Calculations with PBEsol, run in VASP, supplied the density and volume per atom of the 7 elemental crystals collected in the table below.

| crystal | structure | density (g/cm³) | volume per atom (Å³) |
|---|---|---|---|
| Se | Pm-3n | 6.674 | 19.6 |
| Pt | P-1 | 21.295 | 15.2 |
| Al | I4mm | 2.702 | 16.6 |
| Sn | I4_1/amd | 7.336 | 26.9 |
| Se | P2_12_12 | 5.578 | 23.5 |
| Si | P-3m1 | 2.328 | 20.0 |
| Ce | bcc | 9.512 | 24.5 |

Comparing the density with the volume per atom reveals no obvious pattern among these crystals. Density is nothing more than the mean atomic mass divided by the volume per atom, converted to familiar units. With u and Å³ as inputs, the factor 1.6605 turns the ratio into g/cm³. Of all the crystals listed, Pt has the highest density, namely 21.295 g/cm³, and Si the lowest, namely 2.328 g/cm³.